# Computed density, minimum direct gap and volume per atom for a set of crystals that contain caesium

Using VASP 6.6.1 at the r2SCAN+rVV10 level, we calculated the density, minimum direct gap and volume per atom of 9 crystals that contain caesium. The results are tabulated below. The mean atomic mass column is taken from the formula rather than from the calculations.

```json
[
  {"crystal": "CsCdF3", "structure": "cubic perovskite", "density (g/cm³)": 5.65, "mean atomic mass (u)": 60.46, "minimum direct gap (eV)": 5.32, "volume per atom (Å³)": 17.78},
  {"crystal": "Cs2PtI6", "structure": "Fm-3m", "density (g/cm³)": 5.55, "mean atomic mass (u)": 135.81, "minimum direct gap (eV)": 0.60, "volume per atom (Å³)": 40.67},
  {"crystal": "Cs2PdI6", "structure": "I4/mmm", "density (g/cm³)": 5.17, "mean atomic mass (u)": 125.96, "minimum direct gap (eV)": 0.78, "volume per atom (Å³)": 40.49},
  {"crystal": "CsCaF3", "structure": "cubic perovskite", "density (g/cm³)": 4.20, "mean atomic mass (u)": 46.00, "minimum direct gap (eV)": 8.02, "volume per atom (Å³)": 18.18},
  {"crystal": "CsCdCl3", "structure": "cubic perovskite", "density (g/cm³)": 4.10, "mean atomic mass (u)": 70.33, "minimum direct gap (eV)": 3.04, "volume per atom (Å³)": 28.49},
  {"crystal": "CsCl", "structure": "CsCl type", "density (g/cm³)": 4.09, "mean atomic mass (u)": 84.18, "minimum direct gap (eV)": 5.81, "volume per atom (Å³)": 34.16},
  {"crystal": "Cs2Te", "structure": "antifluorite", "density (g/cm³)": 3.73, "mean atomic mass (u)": 131.14, "minimum direct gap (eV)": 2.53, "volume per atom (Å³)": 58.32},
  {"crystal": "CsGeCl3", "structure": "R3m", "density (g/cm³)": 3.38, "mean atomic mass (u)": 62.38, "minimum direct gap (eV)": 1.96, "volume per atom (Å³)": 30.63},
  {"crystal": "CsCaCl3", "structure": "cubic perovskite", "density (g/cm³)": 2.99, "mean atomic mass (u)": 55.87, "minimum direct gap (eV)": 6.36, "volume per atom (Å³)": 30.99}
]
```

The volume per atom ranges from 17.78 Å³ for CsCdF3 to 58.32 Å³ for Cs2Te. On the whole, the mean atomic mass tends to rise with the volume per atom. For CsCaCl3 and CsCdCl3 the pattern is reversed: CsCaCl3 has the larger volume per atom (30.99 Å³ vs 28.49 Å³) but the lower mean atomic mass (55.87 u vs 70.33 u).